This table reports calculated elastic constant C12, formation energy and volume per atom for 10 crystals of four elements. The calculations were made with PET-MAD-S 1.6 in UPET 0.3.1. Calculations of this kind do not show whether all of these crystals can be made, and some of them exist only on paper.

```
crystal      structure  C12 (GPa)  formation energy (eV/atom)  volume per atom (Å³)
ZrHf2C2N          P3m1     115.68                       -1.45                 12.41
RbMg2TlF6       P4/mmm      43.13                       -3.33                 13.43
MgZrAlIr         F-43m     110.06                       -0.62                 16.77
InCuAgAu          P3m1      83.04                        0.09                 17.52
Na2V3TeS6        P-62m      44.26                       -1.13                 18.86
AlGa2As2P         P3m1      41.34                       -0.53                 22.00
BeCdTeSe          P3m1      34.56                       -0.49                 25.69
CdAg2SiSe4         I-4      46.79                       -0.45                 25.75
Ga3In2SbAs4        R3m      33.86                       -0.32                 26.26
K2Cd2SbP          P3m1      21.10                       -0.38                 34.80
```

The elastic constant C12 is highest for ZrHf2C2N and lowest for K2Cd2SbP, with values of 115.68 GPa and 21.10 GPa. The table shows a general trend of smaller volumes per atom in crystals with higher elastic constants C12. The tendency does not hold for InCuAgAu and RbMg2TlF6. The elastic constant C12 is 83.04 GPa for InCuAgAu and 43.13 GPa for RbMg2TlF6, so it is higher for InCuAgAu, whereas the volume per atom of InCuAgAu (17.52 Å³) is larger than that of RbMg2TlF6 (13.43 Å³). Averaged over the 3 crystals that contain cadmium, the elastic constant C12 is 34.15 GPa. For the rest of the table, the mean is 67.34 GPa.